Data brief: change in volume per atom, distance to the site's neighbours and maximum gap near the Fermi level of point defects in crystals that contain carbon

Calculated values of change in volume per atom, distance to the site's neighbours and maximum gap near the Fermi level are given for 6 point defects in crystals that contain carbon. The calculations used rev-vdW-DF2 in VASP.

<table>
<tr><th>crystal</th><th>crystal structure</th><th>defect</th><th>change in volume (%)</th><th>mean distance to neighbours (Å)</th><th>max. gap near the Fermi level (eV)</th></tr>
<tr><td>C</td><td>R-3m</td><td>12.5% B</td><td>0.9</td><td>1.498</td><td>0.658</td></tr>
<tr><td>SiC</td><td>P6_3mc</td><td>25% B</td><td>-5.2</td><td>1.917</td><td>0.551</td></tr>
<tr><td>GeSiC2</td><td>P-6m2</td><td>Ga-doped, cell of 36 atoms</td><td>0.4</td><td>1.861</td><td>1.288</td></tr>
<tr><td>H6C6Br3N</td><td>P2_1/m</td><td>S-doped, cell of 32 atoms</td><td>-1.4</td><td>1.707</td><td>2.459</td></tr>
<tr><td>CdCN2</td><td>R-3m</td><td>25% Ga</td><td>-3.7</td><td>2.269</td><td>0.648</td></tr>
<tr><td>PbC2O4</td><td>P-1</td><td>N-doped, cell of 28 atoms</td><td>0.0</td><td>1.308</td><td>1.122</td></tr>
</table>

As a tendency, a larger change in volume per atom goes with a smaller distance to the site's neighbours. C with 12.5% B and N-doped PbC2O4 run against this: C with 12.5% B has the larger change in volume per atom (0.9 % against 0.0 %), yet its distance to the site's neighbours is larger, 1.498 Å against 1.308 Å. The largest distance to the site's neighbours belongs to CdCN2 with 25% Ga and the smallest distance to the site's neighbours to N-doped PbC2O4.